For this part of the work we calculated the densities of states near the Fermi level of 13 crystals of two elements, using PBEsol as implemented in PySCF 2.15.1, and the results are collected in the table below. Before these calculations, the crystal structures had been relaxed with r2SCAN. We list the mean atomic mass only for reference, since it follows from the chemical formula and not from the calculations.

```
crystal	structure	mean atomic mass (u)	DOS within 0.2 eV of the Fermi level (states/eV per atom)
ScN	rock salt	29.48	0.029
WSi2	I4/mmm	80.00	0.085
InBi	zinc blende	161.90	0.104
PtSi4	Ccce	61.48	0.105
RuSi	CsCl type	64.58	0.119
Pt2Si	I4/mmm	139.41	0.256
SiC	WC type	20.05	0.274
AuSn4	Ccce	134.36	0.427
In3Cu	Cu3Au type	102.00	0.436
TiNi3	Cu3Au type	55.99	0.438
AlMo3	Pm-3n	78.71	0.446
MoN	zinc blende	54.98	1.024
YBi	CsCl type	148.94	1.100
```

Knowing the density of states near the Fermi level of a crystal in this table tells us little about its mean atomic mass. Of all the entries, YBi shows the highest density of states near the Fermi level, namely 1.100 states/eV per atom, and ScN the lowest, namely 0.029 states/eV per atom. InBi and PtSi4 have almost the same density of states near the Fermi level (0.104 states/eV per atom and 0.105 states/eV per atom), yet their mean atomic mass differs clearly, at 161.90 u and 61.48 u. The 5 crystals that contain silicon have a mean density of states near the Fermi level of 0.168 states/eV per atom, against 0.501 states/eV per atom for the remaining ones.